The bulk modulus, Poisson's ratio, band gap and Young's modulus shown in the table for 11 crystals of space group Cm that contain tin are not measured but computed, using PBEsol as implemented in VASP.

```
crystal	bulk modulus (GPa)	Poisson's ratio	band gap (eV)	Young's modulus (GPa)
Sc2TiSnO7	127.9	0.3497	4.1	115.39
Sc2SiSnO7	122.8	0.3215	3.9	131.50
Mg2SiSnO6	95.7	0.2956	2.1	117.33
Na2MgSnSe3S	31.2	0.4127	0.9	16.32
Na2CdSnSe3S	29.1	0.4226	0.8	13.51
Si9Ge2Sn	83.2	0.2285	0.3	135.64
Na2HgSnSe3S	27.2	0.3683	0.3	21.48
Na2ZnSnSe3S	33.9	0.3539	0.2	29.66
In2CdSnAsP3	62.9	0.2960	0.2	76.95
In2CdSnAs3P	57.5	0.3010	0.0	68.72
Si2Ge3Sn	68.5	0.2223	0.0	114.17
```

If we order the crystals by bulk modulus, we see that those with a higher bulk modulus mostly also have a higher Young's modulus, though not in every case. Sc2TiSnO7 and Si9Ge2Sn run against this tendency. Sc2TiSnO7 has the higher bulk modulus (127.9 GPa against 83.2 GPa), while its Young's modulus of 115.39 GPa is lower than the 135.64 GPa of Si9Ge2Sn. No simple group trend appears in Na2ZnSnSe3S 29.66 GPa, Na2CdSnSe3S 13.51 GPa, Na2HgSnSe3S 21.48 GPa: as one element moves down its group, the Young's modulus goes up at some steps and down at others. Si9Ge2Sn stands out with a Young's modulus of 135.64 GPa, the highest in the table, while the Young's modulus of Na2CdSnSe3S, at 13.51 GPa, is the lowest.